**Computed values of minimum direct gaps for crystals of space group P3m1 that contain phosphorus**

For this report I calculated the minimum direct gaps of 17 crystals of space group P3m1 that contain phosphorus with PBEsol, using FLEUR MaX-R8.1, and the results are collected in the table. The mean atomic mass follows from the formula of each crystal and was not obtained from the calculations.

| crystal | minimum direct gap (eV) | mean atomic mass (u) |
|---|---|---|
| GaIn2P3 | 0.54 | 65.38 |
| AlInAsP | 1.16 | 61.92 |
| GaInBP3 | 0.22 | 48.05 |
| BaZn2AsP | 0.48 | 74.80 |
| Ga3AsP2 | 1.19 | 57.67 |
| GaInAsP | 0.26 | 72.61 |
| GaBP2 | 1.00 | 35.62 |
| SrZn2AsP | 0.55 | 64.86 |
| Al3SbP2 | 0.73 | 44.11 |
| Al3SbAsP | 0.64 | 51.43 |
| B3AsP2 | 2.58 | 28.22 |
| Al3AsP2 | 2.35 | 36.30 |
| Al2GaP3 | 2.03 | 36.10 |
| AlGa2AsP2 | 1.42 | 50.55 |
| AlBP2 | 1.23 | 24.93 |
| AlGaIn2P4 | 0.76 | 56.28 |
| Al2BP3 | 1.21 | 26.28 |

When I compared the minimum direct gap with the mean atomic mass, a larger minimum direct gap was most of the time linked to a lower mean atomic mass. For AlInAsP and GaInBP3, the relation is reversed. The minimum direct gap of AlInAsP is larger (1.16 eV against 0.22 eV), but its mean atomic mass is higher (61.92 u against 48.05 u). The comparison of AlGa2AsP2 with GaBP2 breaks the tendency too: AlGa2AsP2 has a larger minimum direct gap, 1.42 eV rather than 1.00 eV, but a mean atomic mass that is higher, 50.55 u rather than 35.62 u.